The following table holds results for 9 point defects in crystals that contain titanium, namely their outward shift of the neighbours, defect formation energy and density of states near the Fermi level. These were computed with r2SCAN in the unnamed plane-wave code.

| crystal | crystal structure | defect | mean outward shift of neighbours (Å) | defect formation energy (eV) | DOS within 0.4 eV of the Fermi level (states/eV per atom) |
|---|---|---|---|---|---|
| Ti3Mo3P4C2 | P-3m1 | P-on-C antisite, cell of 48 atoms | 0.14 | −0.63 | 0.4 |
| Ti4Si5Ge3 | C2 | Ti-on-Ge antisite (site 3 of 3), cell of 36 atoms | 0.02 | 0.30 | 0.4 |
| Ti5Ga4 | P6_3/mcm | Ti vacancy (14-fold site), cell of 35 atoms | −0.01 | 1.69 | 0.9 |
| HfTi4N5 | R-3m | Hf vacancy, cell of 39 atoms | 0.06 | 1.98 | 0.4 |
| TiTaSi4 | Amm2 | Ti vacancy, cell of 29 atoms | −0.10 | 2.03 | 0.3 |
| Ti3SeS5 | – | S vacancy (site 2 of 5), sheet, cell of 26 atoms | 0.33 | 2.20 | 0.4 |
| Ti4Al2WC3 | R3m | W vacancy, cell of 39 atoms | −0.01 | 2.71 | 0.3 |
| Ti3Ta3Al2C4 | P3m1 | C vacancy (site 2 of 4), cell of 47 atoms | 0.05 | 2.84 | 0.4 |
| Ba3Ti2TaO9 | P4/mmm | Ti vacancy, cell of 29 atoms | 0.15 | 10.30 | 0.3 |

The values in the table do not show any clear tendency linking the outward shift of the neighbours with the defect formation energy. The outward shift of the neighbours ranges from −0.10 Å for the Ti vacancy in TiTaSi4 to 0.33 Å for the S vacancy in Ti3SeS5. The defect energies are given for neutral defects, with atoms exchanged with the pure elements.